**Results for films with (11-20) faces: mean nearest-neighbour distance and surface energy**

The table lists mean nearest-neighbour distance and surface energy for 15 films with (11-20) faces, calculated with MACE-MPA-0 in MACE.

| crystal | crystal structure | film | mean nearest-neighbour distance (Å) | surface energy (J/m²) |
|---|---|---|---|---|
| CoNiPt(11-20) | P3m1 | 5.2 Å | 2.44 | 2.049 |
| NiPt(11-20) | R-3m | 8.1 Å | 2.55 | 2.045 |
| CoPt(11-20) | WC type | 8.0 Å | 2.49 | 2.024 |
| GaAlN2(11-20) | R-3m | 7.4 Å | 2.00 | 1.901 |
| CoPd(11-20) | R-3m | 5.3 Å | 2.48 | 1.671 |
| BaSb2O6(11-20) | P-31m | 10.8 Å | 2.06 | 0.954 |
| Y2ScAlO6(11-20) | P-6m2 | 7.1 Å | 1.98 | 0.929 |
| LaCuO3(11-20) | R-3c | 8.2 Å | 1.99 | 0.797 |
| Pd2BiSb(11-20) | P-6m2 | 8.4 Å | 2.72 | 0.665 |
| GaAlAs2(11-20) | R3m | 4.0 Å | 2.44 | 0.586 |
| BaSrPI(11-20) | R3m | 6.9 Å | 3.10 | 0.551 |
| BaCd2Sb2(11-20) | P-3m1 | 9.7 Å | 3.00 | 0.433 |
| Sr2N(11-20) | R-3m | 3.8 Å | 2.38 | 0.339 |
| CoPtSeO(11-20) | R3m | 9.4 Å | 2.10 | 0.156 |
| ZrHfSe4(11-20) | R-3m | 10.0 Å | 2.62 | −0.082 |

Surface energy and mean nearest-neighbour distance show no consistent connection in these data. BaSrPI(11-20) has the largest mean nearest-neighbour distance, at 3.10 Å. Y2ScAlO6(11-20) has the smallest, at 1.98 Å.